# Calculated distance to the site's neighbours, substitution energy and change in volume per atom of point defects in crystals that contain molybdenum

For 12 point defects in crystals that contain molybdenum, distance to the site's neighbours, substitution energy and change in volume per atom were calculated with PBEsol using the unnamed code. The results are given below.

<table>
<tr><th>crystal</th><th>crystal structure</th><th>defect</th><th>mean distance to neighbours (Å)</th><th>substitution energy (eV)</th><th>change in volume (%)</th></tr>
<tr><td>VMoB4</td><td>Pmmm</td><td>W-doped, cell of 24 atoms</td><td>2.36</td><td>1.873</td><td>1.480</td></tr>
<tr><td>Al5Mo</td><td>P6_322</td><td>Sn-doped, cell of 36 atoms</td><td>2.84</td><td>0.921</td><td>1.382</td></tr>
<tr><td>NiMoP</td><td>P-62m</td><td>Pt-doped, cell of 27 atoms</td><td>2.63</td><td>0.915</td><td>2.054</td></tr>
<tr><td>CsLiMoO4</td><td>F-43m</td><td>Mg-doped, cell of 28 atoms</td><td>1.92</td><td>0.897</td><td>2.502</td></tr>
<tr><td>MoO2</td><td>fluorite</td><td>F-doped, cell of 48 atoms</td><td>2.21</td><td>0.619</td><td>0.285</td></tr>
<tr><td>ReMoTe2S2</td><td>Imm2</td><td>Cl-doped, cell of 24 atoms</td><td>2.37</td><td>0.572</td><td>−0.096</td></tr>
<tr><td>W3Mo2</td><td>I4/mmm</td><td>Cr-doped, cell of 25 atoms</td><td>2.69</td><td>0.355</td><td>−0.921</td></tr>
<tr><td>MoSi2</td><td>P6_222</td><td>Ga-doped, cell of 27 atoms</td><td>2.63</td><td>0.332</td><td>0.651</td></tr>
<tr><td>MoPbO4</td><td>I4_1/a</td><td>Nb-doped, cell of 24 atoms</td><td>1.87</td><td>−0.209</td><td>−2.945</td></tr>
<tr><td>WMo2</td><td>CdI2 type</td><td>Hf-doped, cell of 27 atoms</td><td>2.77</td><td>−0.335</td><td>0.899</td></tr>
<tr><td>Mo6C5</td><td>C2/m</td><td>B-doped, cell of 33 atoms</td><td>2.19</td><td>−0.579</td><td>0.661</td></tr>
<tr><td>CaMo2PbO8</td><td>I-4</td><td>Ta-doped, cell of 24 atoms</td><td>1.87</td><td>−0.776</td><td>−3.504</td></tr>
</table>

A larger change in volume per atom mostly goes with a higher substitution energy in this table. Compared with Cl-doped ReMoTe2S2, Hf-doped WMo2 has a larger change in volume per atom (0.899 % against −0.096 %) but a lower substitution energy (−0.335 eV against 0.572 eV), contrary to the tendency. The substitution energy ranges from −0.776 eV for Ta-doped CaMo2PbO8 to 1.873 eV for W-doped VMoB4. Defect energies are for neutral defects, with atoms exchanged against the pure elements.